**Films with (110) faces and their calculated band gap and electron affinity**

We consider 8 films with (110) faces. Their band gap and electron affinity were calculated at the vdW-DF-cx level with SIESTA and are listed in the table.

```
crystal         crystal structure                     film  band gap (eV)  electron affinity (eV)
CaTe(110)                       –   9 Å, Ca at the surface           1.80                     2.4
SiGe(110)             zinc blende          3.9 Å, H-capped           2.27                     2.7
LiAlF4(110)                 P-43m                    5.9 Å           6.75                     3.0
GaBi(110)             zinc blende                    4.5 Å           0.66                     3.6
Si(110)                   diamond          7.7 Å, H-capped           1.22                     3.6
CaMgTe2(110)                    –   9 Å, Mg at the surface           0.87                     4.0
ZnSnP2(110)                 I-42d                    6.0 Å           0.18                     4.9
Cu2Ag3Cl5(110)                  –  10 Å, Cu at the surface           0.75                     4.9
```

The band gap and the electron affinity broadly move in opposite directions: a larger band gap usually goes with a smaller electron affinity. LiAlF4(110) runs against this trend. Its band gap is larger than that of CaTe(110) (6.75 eV against 1.80 eV), yet its electron affinity is larger (3.0 eV against 2.4 eV). Among these crystals, LiAlF4(110) has the largest band gap, 6.75 eV, and ZnSnP2(110) the smallest, 0.18 eV.